The table below lists volume per atom, minimum optical phonon frequency and formation energy for 12 crystals of space group R32. All values were calculated with SevenNet-0 in SevenNet.

```
crystal	volume per atom (Å³)	min. optical phonon at Γ (cm⁻¹)	formation energy (eV/atom)
SrTiAl2O6	10.4	-310.4	-2.8406
CsLiNb2O6	13.6	-263.9	-2.2588
SrHfAl2O6	10.4	-234.0	-3.0448
HfAl2PbO6	10.7	-231.2	-2.5842
SrNbAl2O6	10.5	-228.7	-2.6918
HfTi2PbO6	12.0	-207.9	-2.5475
NaLiNb2O6	11.8	-200.2	-2.4447
NaLiNb2S6	21.0	-161.9	-0.8369
NaLiNb2Se6	24.7	-129.6	-0.7100
GaAg3O3	15.3	-111.9	-0.4969
AlAg3O3	15.2	-98.1	-0.8108
Sr3LaSi8	23.2	25.2	-0.4248
```

- The volume per atom increases step by step down the group: NaLiNb2O6 11.8 Å³, NaLiNb2S6 21.0 Å³, NaLiNb2Se6 24.7 Å³.
- Sorting by formation energy roughly sorts by volume per atom too. A higher formation energy mostly means a larger volume per atom.
- NaLiNb2O6 and HfTi2PbO6 do not fit. With -2.4447 eV/atom against -2.5475 eV/atom, NaLiNb2O6 has the higher formation energy. Its volume per atom, 11.8 Å³, is nonetheless smaller than that of HfTi2PbO6, 12.0 Å³.

Negative frequencies in the table are imaginary frequencies. They show that the structure is not stable in this form. Not every crystal here is known to be possible to make. Some exist only on paper. Calculations of this kind do not settle that.